**Films that contain aluminium: minimum direct gap, electron affinity and mean nearest-neighbour distance**

I calculated the minimum direct gap, electron affinity and mean nearest-neighbour distance of 7 films that contain aluminium with optB88-vdW, running CP2K 2026.2, and set out the values in the table below.

\begin{tabular}{lrrrrr}
\hline
crystal & crystal structure & film & minimum direct gap (eV) & electron affinity (eV) & mean nearest-neighbour distance (Å) \\
\hline
Y2ScAlO6(11-20) & – & 8 Å, O at the surface & 3.693 & 2.8 & 1.9739 \\
Y6Sc3Al3S4O14(11-20) & – & 8 Å, S at the surface & 2.965 & 4.5 & 2.0330 \\
Y6Sc3Al3Se4O14(11-20) & – & 8 Å, Se at the surface & 2.381 & 4.5 & 2.0526 \\
AlGaAsN(11-20) & P3m1 & 3.6 Å & 2.133 & 3.5 & 1.9684 \\
AlInSbN(11-20) & P3m1 & 3.9 Å & 1.379 & 3.8 & 2.0827 \\
InAlSb2(11-20) & P3m1 & 6.7 Å & 0.984 & 4.4 & 2.7413 \\
Al4SbAs2P(010) & Cm & 6.1 Å & 0.494 & 4.8 & 2.4473 \\
\hline
\end{tabular}

Of the crystals in the table, InAlSb2(11-20) has the largest mean nearest-neighbour distance, 2.7413 Å, and AlGaAsN(11-20) the smallest, 1.9684 Å. On the whole, crystals with a larger minimum direct gap have a smaller mean nearest-neighbour distance, although there are exceptions. Consider Y6Sc3Al3S4O14(11-20) and AlGaAsN(11-20). The minimum direct gap is 2.965 eV for Y6Sc3Al3S4O14(11-20) and 2.133 eV for AlGaAsN(11-20), so Y6Sc3Al3S4O14(11-20) has the larger minimum direct gap. Its mean nearest-neighbour distance, however, is larger: 2.0330 Å, as against 1.9684 Å.